## Table of minimum direct gaps for crystals that contain aluminium

We calculated the minimum direct gaps of 17 crystals that contain aluminium with PW91. The runs were done in GPAW. The table shows the results. Relaxation of the structures was done earlier, with r2SCAN. The column for mean atomic mass follows directly from each formula.

\begin{tabular}{lrrr}
\hline
crystal & structure & minimum direct gap (eV) & mean atomic mass (u) \\
\hline
AlPO4 & C222\_1 & 5.921 & 20 \\
AlPO4 & I-4 & 6.278 & 20 \\
AlPO4 & P3\_121 & 5.999 & 20 \\
Sc3AlIn3N7 & Cm & 1.382 & 43 \\
Al2Ga3BN6 & P3m1 & 2.943 & 30 \\
LaAl2BiO6 & I-42m & 2.651 & 50 \\
AlIn3N4 & Cm & 0.396 & 53 \\
AlSb & zinc blende & 1.441 & 74 \\
ScAlN2 & Cm & 2.653 & 25 \\
NbAlO4 & P-4m2 & 2.230 & 31 \\
Y3Sc3AlN7 & Cm & 0.960 & 38 \\
Al2In3BN6 & P3m1 & 0.626 & 41 \\
Al2GaSb2As & Imm2 & 0.541 & 74 \\
MgAl2C2 & P-3m1 & 3.002 & 20 \\
Y3Al2BN6 & P3m1 & 1.992 & 35 \\
AlNO4 & P3\_121 & 5.876 & 17 \\
Sc3Al2BN6 & P3m1 & 2.681 & 24 \\
\hline
\end{tabular}

The largest value of the minimum direct gap is 6.278 eV, for AlPO4 (I-4). The smallest is 0.396 eV, for AlIn3N4. Crystals with a larger minimum direct gap mostly have a lower mean atomic mass. Compare LaAl2BiO6 and Y3Sc3AlN7. LaAl2BiO6 has a larger minimum direct gap, 2.651 eV against 0.960 eV. Yet its mean atomic mass is higher, 50 u against 38 u. The 3 crystals that contain phosphorus have a mean minimum direct gap of 6.066 eV. The others have a mean of 2.098 eV.